## Calculated density of states near the Fermi level, maximum zone-centre phonon frequency without LO shift, minimum optical phonon frequency and volume per atom for crystals of space group F-43m

VASP was used to calculate density of states near the Fermi level, maximum zone-centre phonon frequency without LO shift, minimum optical phonon frequency and volume per atom at the PBEsol level for 9 crystals of space group F-43m, and the table reports the values obtained.

| crystal | DOS within 0.2 eV of the Fermi level (states/eV per atom) | max. phonon at Γ, no LO shift (cm⁻¹) | min. optical phonon at Γ (cm⁻¹) | volume per atom (Å³) |
|---|---|---|---|---|
| Li2ZnIr | 0.31 | 435.52 | 168 | 12.97 |
| LiGaAgPt | 0.32 | 352.34 | 133 | 14.74 |
| Li2AuSn | 0.25 | 345.22 | 116 | 16.67 |
| Li2AuSb | 0.08 | 314.32 | 93 | 17.22 |
| AlCu2Mo | 0.96 | 311.63 | 171 | 13.28 |
| CrCoRuSi | 0.57 | 308.43 | 219 | 11.75 |
| CaLiIn2 | 0.55 | 263.06 | 96 | 23.18 |
| MnCoRhGe | 0.28 | 256.49 | 205 | 12.50 |
| Cu2AuSn | 0.24 | 152.14 | 95 | 15.71 |

In this set of crystals, maximum zone-centre phonon frequency without LO shift shows no clear dependence on density of states near the Fermi level.